For 11 crystals that contain ruthenium the calculated densities of states near the Fermi level are given below. The calculations used WC and were run in Elk. Before these calculations, all structures were relaxed with PBEsol. Unlike the other columns, the mean atomic mass is taken from the formula rather than calculated.

| crystal | structure | DOS within 0.2 eV of the Fermi level (states/eV per atom) | mean atomic mass (u) |
|---|---|---|---|
| Al6Ni2Ru | P-3m1 | 0.49 | 42 |
| Ni2RuSi6 | P-3m1 | 0.25 | 43 |
| ScRu | CsCl type | 0.89 | 73 |
| LaRu2Si2 | I4/mmm | 0.43 | 79 |
| TiNbRu2 | P4/mmm | 0.76 | 86 |
| Ru6SiGe2 | P-6 | 0.80 | 87 |
| Nb2CuRu | I4/mmm | 0.77 | 88 |
| Pd3PtRu2Si3 | Amm2 | 0.55 | 89 |
| NiRu5 | P-6m2 | 0.95 | 94 |
| NiIrRu2 | P-6m2 | 1.03 | 113 |
| PtRu5 | P-6m2 | 0.90 | 117 |

Of all entries, NiIrRu2 shows the highest density of states near the Fermi level (1.03 states/eV per atom) and Ni2RuSi6 the lowest (0.25 states/eV per atom). There is a tendency for density of states near the Fermi level and mean atomic mass to go up together, with some exceptions. ScRu and Pd3PtRu2Si3 go against this tendency. ScRu has the higher density of states near the Fermi level (0.89 states/eV per atom against 0.55 states/eV per atom), yet its mean atomic mass is lower (73 u against 89 u). A pair close in density of states near the Fermi level but not in mean atomic mass is ScRu and PtRu5: density of states near the Fermi level 0.89 states/eV per atom and 0.90 states/eV per atom, mean atomic mass 73 u and 117 u.